Calculated volume per atom, lattice parameter b and band gap on the k-point mesh for crystals of space group P2_12_12_1 that contain oxygen

Below, the table shows the volume per atom, lattice parameter b and band gap on the k-point mesh of 8 crystals of space group P2_12_12_1 that contain oxygen, as we calculate them with PBE+U in VASP. Zero stands for any gap under 0.1 eV.

```
crystal    volume per atom (Å³)  b (Å)  gap on the k-point mesh (eV)
LiMnSiO4                  10.37  6.018                           1.1
NaLiNi2O3                 11.54  6.115                           1.9
NaLiCo2O3                 11.77  6.145                           1.4
MnCrSnO4                  13.60  6.266                           0.1
Na2MnFeO3                 13.96  6.452                           0.7
CsCoBO3                   15.61  7.189                           2.9
KSrVO4                    16.20  7.567                           3.9
RbSrVO4                   16.78  7.709                           3.9
```

In this table, the volume per atom and the lattice parameter b put the crystals in precisely the same order.